Computed band gap and maximum atomic spin moment of crystals that contain rubidium

The band gap and maximum atomic spin moment given here for 10 crystals that contain rubidium were obtained by calculation, using PBE as implemented in GPAW. The column with the mean atomic mass is derived from the formula of each crystal rather than calculated. Whether each of these crystals can be made is not something these calculations can show. Some exist only on paper.

| crystal | structure | band gap (eV) | mean atomic mass (u) | max. spin moment of an atom (μB) |
|---|---|---|---|---|
| RbMnTe2 | I-4m2 | 0.00 | 98.90 | 3.764 |
| Rb2MnTe2 | Ibam | 0.95 | 96.21 | 4.116 |
| RbLaMn4As4 | C2/m | 0.00 | 74.38 | 3.445 |
| Rb2MoCl6 | Fm-3m | 0.00 | 53.29 | 1.609 |
| RbLaRu2O6 | P4/mmm | 0.00 | 52.25 | 0.277 |
| RbFe2S3 | Cmcm | 0.00 | 48.89 | 0.351 |
| RbFeF3 | cubic perovskite | 0.00 | 39.66 | 3.485 |
| RbMnF3 | cubic perovskite | 2.70 | 39.48 | 4.480 |
| RbVF3 | P6_3/mmc | 0.32 | 38.68 | 2.544 |
| RbKMn2F6 | Fm-3m | 2.54 | 34.84 | 4.479 |

The maximum atomic spin moment and the band gap tend to go together in this table: a larger maximum atomic spin moment usually comes with a larger band gap. Compare RbMnTe2 with RbVF3. Although RbMnTe2 has the larger maximum atomic spin moment (3.764 μB, against 2.544 μB for RbVF3), its band gap of 0.00 eV is smaller than the 0.32 eV of RbVF3. For the 5 crystals in the table that contain manganese, the maximum atomic spin moment averages 4.057 μB, while the remaining crystals average 1.653 μB.